For 9 sheets that contain bromine, the band gap and ionisation energy were calculated in VASP 6.6.1 with PBE+D3(BJ), and the table collects the results.

| crystal | form | band gap (eV) | ionisation energy (eV) |
|---|---|---|---|
| TiBrN | single layer | 0.6 | 6.23 |
| CaHBr | 2 layers | 4.2 | 6.87 |
| SbBr3 | single layer | 2.5 | 6.66 |
| CrBr2 | 2 layers | 0.3 | 4.73 |
| NiBr2 | turned 180°, Br over a deeper Br | 0.7 | 5.90 |
| AuBr | 4 layers | 1.6 | 5.30 |
| Sn2BrN | 2 layers | 0.4 | 5.28 |
| NbSeSBr2 | 2 layers | 1.4 | 5.15 |
| LiBiBr2Cl2 | 3 layers | 2.7 | 6.77 |

CaHBr had the highest ionisation energy, 6.87 eV, and CrBr2 the lowest, 4.73 eV. Crystals with a higher ionisation energy mostly had a larger band gap as well. One exception was TiBrN: its ionisation energy was higher than that of AuBr (6.23 eV against 5.30 eV), yet its band gap was smaller (0.6 eV against 1.6 eV).